## Calculated minimum direct gaps for crystals of 5 elements

The values of minimum direct gaps shown here for 15 crystals of 5 elements were obtained from calculations with HSE06, run in VASP 6.6.1. The crystal structures used here had been relaxed beforehand with r2SCAN. The mean atomic mass in the table comes from the formula of each crystal rather than from the calculations.

| crystal | structure | mean atomic mass (u) | minimum direct gap (eV) |
|---|---|---|---|
| AlGaIn2Sb3As | Amm2 | 96 | 0.6 |
| Al2GaInSbP3 | P1 | 57 | 1.5 |
| ZrCuAgHgS4 | I-4 | 74 | 1.7 |
| Ba4Y2ScGaSe10 | Cm | 91 | 2.0 |
| ZnGa2In2CdO8 | Pm | 48 | 2.5 |
| CaCu2SiSeS3 | Cm | 46 | 3.0 |
| KBaZrNbO6 | F-43m | 46 | 3.7 |
| CaZrTiPbO6 | F-43m | 48 | 4.1 |
| BaZrHfPbO6 | I-4 | 71 | 4.7 |
| LaTaSiGeO8 | I-4m2 | 46 | 4.7 |
| ScNbSiGeO8 | I-4m2 | 31 | 5.0 |
| LaScTaNbO8 | P2 | 49 | 5.2 |
| LaYTaNbO8 | P2 | 52 | 5.3 |
| YScTaNbO8 | P2 | 45 | 5.5 |
| TaAlSiGeO8 | I-4m2 | 36 | 5.9 |

Of all the entries, TaAlSiGeO8 reaches the largest minimum direct gap and AlGaIn2Sb3As the smallest, with 5.9 eV and 0.6 eV respectively. On the whole, mean atomic mass and minimum direct gap move in opposite directions here: where the mean atomic mass is higher, the minimum direct gap is mostly smaller. A departure from this pattern is seen for LaYTaNbO8 and CaCu2SiSeS3. Their mean atomic masses are 52 u and 46 u, so LaYTaNbO8 has the higher mean atomic mass, but the minimum direct gaps are 5.3 eV and 3.0 eV, so the minimum direct gap of LaYTaNbO8 is larger. Among the 10 crystals that contain oxygen, the minimum direct gap averages 4.7 eV. For the remaining crystals, the average is 1.8 eV.